# Calculated distance to the site's neighbours and change in volume per atom of point defects in crystals that contain indium

Given: the distance to the site's neighbours and change in volume per atom of 12 point defects in crystals that contain indium, as calculated with vdW-DF3-opt1 in Quantum ESPRESSO.

```json
[
  {"crystal": "In2Ag", "crystal structure": "I4/mcm", "defect": "25% Cd", "mean distance to neighbours (Å)": 2.999, "change in volume (%)": 2.56},
  {"crystal": "InSe", "crystal structure": "P6_3/mmc", "defect": "Na-doped, cell of 32 atoms", "mean distance to neighbours (Å)": 3.057, "change in volume (%)": 0.61},
  {"crystal": "GaInO3", "crystal structure": "P6_3/mmc", "defect": "25% Pb", "mean distance to neighbours (Å)": 2.310, "change in volume (%)": 3.04},
  {"crystal": "Zn2In2S5", "crystal structure": "R3m", "defect": "Cd-doped, cell of 36 atoms", "mean distance to neighbours (Å)": 2.503, "change in volume (%)": 1.28},
  {"crystal": "InAs", "crystal structure": "zinc blende", "defect": "Hf-doped, cell of 54 atoms", "mean distance to neighbours (Å)": 2.585, "change in volume (%)": 0.34},
  {"crystal": "InP", "crystal structure": "rock salt", "defect": "6.25% Fe", "mean distance to neighbours (Å)": 2.280, "change in volume (%)": -1.41},
  {"crystal": "InSb", "crystal structure": "zinc blende", "defect": "S-doped, cell of 32 atoms", "mean distance to neighbours (Å)": 2.700, "change in volume (%)": -0.96},
  {"crystal": "InCuSe2", "crystal structure": "I-42d", "defect": "Pt-doped, cell of 32 atoms", "mean distance to neighbours (Å)": 2.468, "change in volume (%)": 0.82},
  {"crystal": "CuInS2", "crystal structure": "P-4m2", "defect": "10% Zn", "mean distance to neighbours (Å)": 2.338, "change in volume (%)": -1.49},
  {"crystal": "InN", "crystal structure": "wurtzite", "defect": "Ru-doped, cell of 48 atoms", "mean distance to neighbours (Å)": 1.955, "change in volume (%)": -0.45},
  {"crystal": "InGaZnO4", "crystal structure": "R3m", "defect": "Se-doped, cell of 28 atoms", "mean distance to neighbours (Å)": 2.168, "change in volume (%)": 0.59},
  {"crystal": "In2O3", "crystal structure": "R-3c", "defect": "Bi-doped, cell of 40 atoms", "mean distance to neighbours (Å)": 2.332, "change in volume (%)": 1.69}
]
```

At 3.04 %, the change in volume per atom of GaInO3 with 25% Pb is the largest. At -1.49 %, that of CuInS2 with 10% Zn is the smallest. Across this table, distance to the site's neighbours and change in volume per atom vary without a clear connection. The 3 crystals that contain oxygen have a mean change in volume per atom of 1.77 %, the others one of 0.14 %.